Calculated Grüneisen parameter, longitudinal speed of sound and linear thermal expansion coefficient at 300 K for crystals of space group Pnma

Calculated Grüneisen parameter, longitudinal speed of sound and linear thermal expansion coefficient at 300 K for 14 crystals of space group Pnma are tabulated here. Method: PBEsol, program: VASP.

| crystal | Grüneisen parameter at 300 K | longitudinal speed of sound (km/s) | linear thermal expansion at 300 K (×10⁻⁶/K) |
|---|---|---|---|
| Sr2Si | 1.2 | 3.970 | 16 |
| BaBr2 | 1.9 | 2.907 | 28 |
| Ba2Si | 1.1 | 3.053 | 16 |
| ZrNiSi | 1.6 | 6.858 | 8 |
| ZrPdSi | 1.8 | 6.313 | 8 |
| PdSi | 1.7 | 5.836 | 9 |
| NbPdSi | 1.9 | 6.292 | 8 |
| LaSi | 1.2 | 4.821 | 9 |
| ScPdSi | 2.0 | 5.939 | 11 |
| TlAgS | 0.9 | 2.383 | 17 |
| HfPtSi | 2.0 | 5.037 | 8 |
| HfWSi | 1.6 | 5.248 | 6 |
| Sr2Pb | 1.0 | 2.695 | 17 |
| LaGe | 1.4 | 4.298 | 11 |

ZrNiSi has the highest longitudinal speed of sound (6.858 km/s), TlAgS the lowest (2.383 km/s). As a rule, though not without exceptions, a crystal with a higher longitudinal speed of sound has a smaller linear thermal expansion coefficient at 300 K. Not every pair follows this. For ScPdSi the longitudinal speed of sound is 5.939 km/s, for HfPtSi it is 5.037 km/s, yet the linear thermal expansion coefficient at 300 K of ScPdSi, at 11 ×10⁻⁶/K, is larger than the 8 ×10⁻⁶/K of HfPtSi.